## Product of resistivity and mean free path and density of states near the Fermi level for a set of crystals that contain nitrogen

Listed are 7 crystals that contain nitrogen together with their product of resistivity and mean free path and density of states near the Fermi level. The values were calculated in Quantum ESPRESSO with PBEsol.

```
crystal,structure,resistivity × mean free path (×10⁻¹⁶ Ω m²),DOS within 0.2 eV of the Fermi level (states/eV per atom)
Zr3CN2,Immm,9.334,0.29
TiVCN,R3m,9.298,0.41
TaVCN,Pmm2,9.183,0.71
Ta2VCN2,Amm2,20.436,0.21
VWN,P4/nmm,8.231,0.42
Sc2ZrN3,P-3m1,15.897,0.17
ZrHfN2,R3m,12.474,0.34
```

Crystals with a higher density of states near the Fermi level tend, on the whole, to have a smaller product of resistivity and mean free path. An exception is TaVCN compared with VWN: its density of states near the Fermi level is higher, 0.71 states/eV per atom against 0.42 states/eV per atom, yet its product of resistivity and mean free path, 9.183 ×10⁻¹⁶ Ω m², is larger than the 8.231 ×10⁻¹⁶ Ω m² of VWN. At the upper end of the density of states near the Fermi level values stands TaVCN, with 0.71 states/eV per atom. At the lower end stands Sc2ZrN3, with 0.17 states/eV per atom. Of the crystals listed, 4 contain vanadium. Their density of states near the Fermi level averages 0.44 states/eV per atom, while the remaining crystals average 0.27 states/eV per atom.